**Worked example: band gaps of crystals that contain aluminium**

The values in the table are not measured but calculated: band gaps for 9 crystals that contain aluminium, obtained with PBEsol+D3(BJ) in GPAW. The atomic positions and cell shapes come from an earlier relaxation with LDA. Keep in mind that the mean atomic mass needs no calculation of this kind, since the formula alone fixes it. Band gaps calculated with PBEsol+D3(BJ) are usually smaller than measured ones.

```
crystal      structure  mean atomic mass (u)  band gap (eV)
AlGa2Sb3          P3m1                    89          0.459
Al2InSb2As       I-4m2                    81          0.423
Al2In2As3N          Pm                    65          0.000
AlGaSb4P3N3       P3m1                    60          0.000
AlGaIn4P3N3       P3m1                    58          0.000
Al2GaIn3N6        P31m                    46          0.874
InAlN2            P3m1                    42          1.038
AlAgH2CO5         Imma                    23          2.500
NaAlH2CO5         Imma                    14          5.236
```

Here the band gap and the mean atomic mass tend to move in opposite directions. Not every pair follows this. Although AlGa2Sb3 has a larger band gap than AlGaSb4P3N3 (0.459 eV against 0.000 eV), its mean atomic mass is higher (89 u against 60 u). Splitting the table helps: the 5 crystals that contain nitrogen average 0.382 eV in band gap, while the others average 2.155 eV.